Using VASP at the PBE+U level, I obtained the maximum atomic spin moment and band gap on the k-point mesh for 9 crystals of space group Pmmn that contain oxygen, as tabulated below. Zero stands for any gap under 0.1 eV.

```
crystal,max. spin moment of an atom (μB),gap on the k-point mesh (eV)
K5FeO4,4.17,1.7
CsNa2FeO3,4.07,0.7
CaMnNiO4,3.11,0.5
SrTi2Mn2O9,3.11,0.7
BaVCrO4,2.92,1.9
Na3Cr4O8,2.85,0.0
BaCr3O7,2.38,0.1
Sr4VCoO8,2.23,0.0
SrNi2O3,1.77,1.8
```

No consistent trend links the maximum atomic spin moment to the band gap on the k-point mesh among these crystals.